# A table of bulk modulus, transverse speed of sound and minimum optical phonon frequency for crystals of space group Immm

For this table we took 10 crystals of space group Immm and ran PET-OMat-S calculations in UPET 0.3.1 to get their bulk modulus, transverse speed of sound and minimum optical phonon frequency. The mean atomic mass was simply worked out from each formula and was not part of the calculated results.

| crystal | bulk modulus (GPa) | transverse speed of sound (km/s) | min. optical phonon at Γ (cm⁻¹) | mean atomic mass (u) |
|---|---|---|---|---|
| Ti3CN2 | 254.6 | 5.9 | 236.4 | 31 |
| Zr3CN2 | 232.9 | 4.6 | 174.5 | 52 |
| HfTi4N5 | 262.4 | 4.6 | 129.6 | 44 |
| Zr2TiN3 | 240.2 | 4.4 | 151.6 | 45 |
| Zr3HfO8 | 199.3 | 3.8 | 47.9 | 48 |
| Hf3Ti2N5 | 252.9 | 3.7 | 107.9 | 70 |
| Hf3CN2 | 247.6 | 3.4 | 128.3 | 96 |
| Hf3V2N5 | 238.8 | 3.4 | 94.2 | 71 |
| Ni4IrSi10 | 158.2 | 2.7 | 70.3 | 47 |
| Na5Br2Cl3 | 21.8 | 2.3 | 60.7 | 38 |

Crystals whose transverse speed of sound was higher usually had a minimum optical phonon frequency that was higher as well, with some exceptions. An exception we marked was Zr3HfO8. Its transverse speed of sound of 3.8 km/s was higher than the 3.4 km/s of Hf3CN2, but its minimum optical phonon frequency of 47.9 cm⁻¹ came out lower than the 128.3 cm⁻¹ of Hf3CN2. Swapping one element for the next one down its group, as in Ti3CN2 5.9 km/s, Zr3CN2 4.6 km/s, Hf3CN2 3.4 km/s, lowered the transverse speed of sound at each step. Averaged over the 7 crystals that contain nitrogen, the transverse speed of sound came to 4.3 km/s, and over the rest to 2.9 km/s. Ti3CN2 stood out with the highest transverse speed of sound of the set, 5.9 km/s, and Na5Br2Cl3 with the lowest transverse speed of sound, 2.3 km/s.